Volume per atom, density and formation energy of crystals that contain gallium

Calculated values of volume per atom, density and formation energy are given for 15 crystals that contain gallium. The calculations used TM in VASP 6.6.1.

```
crystal      structure  volume per atom (Å³)  density (g/cm³)  formation energy (eV/atom)
MgTiGaIr         F-43m                  14.8            9.374                       -0.58
AlGa3Ru2            C2                  13.8            8.769                       -0.57
AlGaRu            Fdd2                  13.7            7.974                       -0.63
GaAuTe2          I-42d                  29.4            7.359                       -0.10
Ga2O3             R-3c                   9.8            6.327                       -1.97
Ga3AuAs2Se2      P-4m2                  23.4            6.327                       -0.24
ScGa2N3           Immm                  10.2            6.127                       -0.75
ScGa5N6           P3m1                  12.0            5.507                       -0.69
Ga3CuAs2Se2      P-4m2                  22.0            5.475                       -0.34
Mg2GaAgTe4       I-42m                  31.5            4.857                       -0.49
Ga2AsP             R3m                  21.2            4.804                       -0.33
GaSiCN            P3m1                  10.7            4.786                       -0.48
Al2GaSb2P         Imm2                  25.6            4.299                       -0.15
Al2GaAs2P         Imm2                  21.7            3.878                       -0.40
GaBP2             P3m1                  15.5            3.817                       -0.11
```

As a tendency, a higher formation energy goes with a larger volume per atom. For GaBP2 and Mg2GaAgTe4 the order is different: GaBP2 has the higher formation energy (-0.11 eV/atom versus -0.49 eV/atom), while its volume per atom (15.5 Å³) is smaller than that of Mg2GaAgTe4 (31.5 Å³). The highest formation energy belongs to GaAuTe2 and the lowest formation energy to Ga2O3.